Crystals of space group P2_1/m compared by volume per atom, density and formation energy

The table below lists the volume per atom, density and formation energy of 14 crystals of space group P2_1/m, all calculated with LDA in VASP.

| crystal | volume per atom (Å³) | density (g/cm³) | formation energy (eV/atom) |
|---|---|---|---|
| HfSnO4 | 11.125 | 8.99 | -2.95 |
| HfGeO4 | 10.876 | 8.02 | -2.92 |
| ThS3 | 24.215 | 5.63 | -1.65 |
| ThSe3 | 27.513 | 7.08 | -1.33 |
| AgBiO2 | 16.731 | 8.66 | -1.02 |
| YGa2N3 | 12.424 | 6.02 | -0.88 |
| HfTi3Si4 | 14.799 | 6.09 | -0.85 |
| TiVCo2Si2 | 11.890 | 6.35 | -0.80 |
| PdPtSi2 | 14.555 | 10.20 | -0.70 |
| Co3NiSi2 | 10.113 | 7.98 | -0.60 |
| Al4CoNi3Si4 | 13.471 | 4.68 | -0.52 |
| Ni4SiGe3 | 12.486 | 7.99 | -0.44 |
| Ti2CoCu | 13.004 | 6.97 | -0.19 |
| CuAg2Sn | 16.237 | 10.18 | 0.01 |

Among these crystals, no consistent link between the density and the formation energy stands out.